# A comparison of ionisation energy and minimum direct gap for films that contain indium

The 11 films that contain indium in the table below are compared by their ionisation energy and minimum direct gap, which were computed with VASP 6.6.1 at the r2SCAN level. All calculations were done on structures that had previously been relaxed with PBE.

```
crystal              crystal structure                    film  ionisation energy (eV)  minimum direct gap (eV)
ScInS3(010)                         Cm                   7.6 Å                    6.69                      1.9
InAgS2(110)                      I-42d                   6.3 Å                    6.08                      1.8
Ga3In2P5(010)                       Cm                   8.0 Å                    5.55                      1.8
InP(110)                   zinc blende                  10.5 Å                    5.42                      1.4
Al5Ga3In2N10(11-20)                  –  8 Å, In at the surface                    5.32                      1.7
In2AsP(11-20)                      R3m                   8.6 Å                    5.32                      1.3
InTe(100)                       I4/mcm                  12.9 Å                    5.16                      0.6
Al4InSb5(11-20)                    R3m                   8.9 Å                    5.04                      1.5
GaInAsN(11-20)                    P3m1                   5.6 Å                    5.00                      0.9
InSb(110)                  zinc blende                  14.1 Å                    4.74                      0.7
Sc3In2N5(110)                   I4/mmm                   9.2 Å                    4.28                      1.0
```

Of all the crystals in the table, ScInS3(010) has the largest minimum direct gap at 1.9 eV, while InTe(100) has the smallest minimum direct gap at 0.6 eV. Crystals with a larger minimum direct gap tend to have a higher ionisation energy as well, although this is a general tendency and not a strict rule. An example that breaks the trend is Sc3In2N5(110), whose minimum direct gap of 1.0 eV is larger than the 0.6 eV of InTe(100), but whose ionisation energy of 4.28 eV is lower than the 5.16 eV of InTe(100). The same kind of deviation also appears for Al4InSb5(11-20) and In2AsP(11-20). Although Al4InSb5(11-20) has the larger minimum direct gap, with 1.5 eV compared to 1.3 eV for In2AsP(11-20), its ionisation energy is lower, at 5.04 eV against 5.32 eV.